Using HSE06@PBE in GPAW, we calculate the minimum direct gap and electron affinity for each of 14 films with (100) faces. The table shows the values. Before these calculations, PBE relaxes all crystal structures.

```
crystal         crystal structure              film  minimum direct gap (eV)  electron affinity (eV)
Na4ZrCO6(100)                  C2            14.0 Å                     4.60                   1.324
KMgAs(100)                 P4/nmm             9.2 Å                     1.54                   2.409
ZrO2(100)                  Pca2_1            13.3 Å                     5.50                   2.938
Li2AgSb(100)                 Cmcm             8.1 Å                     0.82                   2.957
Si3Ge2(100)                  C2/m   5.7 Å, H-capped                     2.30                   3.023
SiGe4(100)                   C2/m   5.8 Å, H-capped                     2.46                   3.054
GaAlN2(100)                Pca2_1            11.0 Å                     3.41                   3.228
CsPbBr3(100)               I4/mcm             8.3 Å                     3.38                   3.258
Si4Ge(100)                   C2/m  16.9 Å, H-capped                     1.55                   3.499
TaSi2BiO8(100)              I-4m2            10.3 Å                     3.86                   3.611
Al2GaAsN2(100)               P2_1            10.3 Å                     2.72                   3.612
MgZnF4(100)               P-42_1m             7.1 Å                     6.93                   3.908
Te5Se(100)                     C2            17.5 Å                     1.01                   4.565
ZnSnO3(100)                  C2/m            10.4 Å                     3.31                   4.930
```

The electron affinity ranges from 1.324 eV for Na4ZrCO6(100) to 4.930 eV for ZnSnO3(100). In this table, minimum direct gap and electron affinity show no clear relation.